Here are 9 crystals that contain carbon together with their density and volume per atom. These values are calculated, not measured: the method is PET-MAD-S 1.6, and the program is UPET. Note the difference in kind here: the mean atomic mass comes from the formula alone, not from the calculations.

| crystal | structure | density (g/cm³) | mean atomic mass (u) | volume per atom (Å³) |
|---|---|---|---|---|
| Ta3NbC4 | C2/m | 12.73 | 85 | 11.15 |
| Ti2W3CN4 | P3m1 | 11.84 | 72 | 10.03 |
| TaSiSnC | Pmm2 | 8.39 | 85 | 16.82 |
| Zr3HfC2N2 | Imm2 | 8.38 | 63 | 12.48 |
| Nb2CN | R-3m | 7.86 | 53 | 11.19 |
| Sn5C3 | P-43m | 6.47 | 79 | 20.18 |
| La3Sc3In2C2 | P-4m2 | 5.62 | 81 | 23.78 |
| Al8SiGe2C3 | Cm | 3.15 | 30 | 15.99 |
| K2CO3 | P6_3/mcm | 2.57 | 23 | 14.88 |

Of all the crystals listed, Ta3NbC4 has the highest density, 12.73 g/cm³, while K2CO3 has the lowest, 2.57 g/cm³. As a rule, mean atomic mass and density move together in this table. A higher mean atomic mass tends to come with a higher density, though not in every case.

Compare La3Sc3In2C2 and Zr3HfC2N2. La3Sc3In2C2 has the higher mean atomic mass, 81 u against 63 u. But its density, 5.62 g/cm³, is lower than the 8.38 g/cm³ of Zr3HfC2N2. Although its atoms are heavier, La3Sc3In2C2 is the less dense of the two, because they take up more room: 23.78 Å³ per atom against 12.48 Å³ for Zr3HfC2N2.